Crystals of three elements with their calculated densities of states near the Fermi level

Below are 10 crystals of three elements with their densities of states near the Fermi level. The values come from LDA calculations run in GPAW 26.7.0. Relaxation of the structures was done earlier, using r2SCAN. The mean atomic mass is not a calculated result. It follows from the chemical formula.

```
crystal   structure  DOS within 0.2 eV of the Fermi level (states/eV per atom)  mean atomic mass (u)
Cu3BiTe4      I-42m                                                        0.6                113.75
AlGaBi2        P3m1                                                        0.0                128.67
Al3Co2Ag       P2/m                                                        0.5                 51.11
Ta3MoSi2       Fmm2                                                        0.8                115.83
WMoS6          P4mm                                                        0.3                 59.02
Al2CuIr        Cmme                                                        0.1                 77.43
NbHN         Pmn2_1                                                        0.7                 35.97
TaWMo          Amm2                                                        0.5                153.58
HfTiSe4        Cmmm                                                        0.2                 90.37
Al6Cu2Ir       P2/m                                                        0.3                 53.47
```

Among these crystals, Ta3MoSi2 has the highest density of states near the Fermi level (0.8 states/eV per atom) and AlGaBi2 the lowest density of states near the Fermi level (0.0 states/eV per atom). The mean atomic mass does not follow the density of states near the Fermi level in any consistent way here. Crystals that contain aluminium, 4 in all, average 0.2 states/eV per atom in density of states near the Fermi level, against 0.5 states/eV per atom for the rest.